Point defects in crystals that contain silicon and their distance to the site's neighbours and change in volume per atom

Below you will find 8 point defects in crystals that contain silicon. Their distance to the site's neighbours and change in volume per atom were computed with MACE-MPA-0 in MACE 0.3.16.

| crystal | crystal structure | defect | mean distance to neighbours (Å) | change in volume (%) |
|---|---|---|---|---|
| NiSi | P2_13 | As-doped, cell of 32 atoms | 2.48 | 1.3 |
| SiC | zinc blende | P-doped, cell of 32 atoms | 1.83 | −0.5 |
| SiGe3 | P-3m1 | As-doped, cell of 32 atoms | 2.53 | 0.3 |
| WSi2 | I4/mmm | 25% Sn, +2% biaxial strain in the (001) plane | 2.73 | 5.9 |
| SiGe6 | Cm | Sb-doped, cell of 28 atoms | 2.63 | 1.6 |
| WMoSi3Ge | Amm2 | Cu-doped, cell of 36 atoms | 2.62 | −0.5 |
| TiSi | Pnma | 6.25% Bi | 2.74 | 3.0 |
| Si | I4_1/amd | Ga-doped, +1% biaxial strain in the (001) plane, cell of 54 atoms | 2.39 | 0.3 |

The distance to the site's neighbours ranges from 1.83 Å for P-doped SiC up to 2.74 Å for TiSi with 6.25% Bi. Crystals with a larger distance to the site's neighbours tend to have a larger change in volume per atom as well, though not in every case.

Not every pair follows this. For Cu-doped WMoSi3Ge the distance to the site's neighbours is 2.62 Å and the change in volume per atom is −0.5 %. For As-doped NiSi they are 2.48 Å and 1.3 %. So the larger distance to the site's neighbours here comes with the smaller change in volume per atom. The distance to the site's neighbours of WSi2 with 25% Sn (2.73 Å) is very close to that of TiSi with 6.25% Bi (2.74 Å). Their change in volume per atom, 5.9 % and 3.0 %, is clearly different.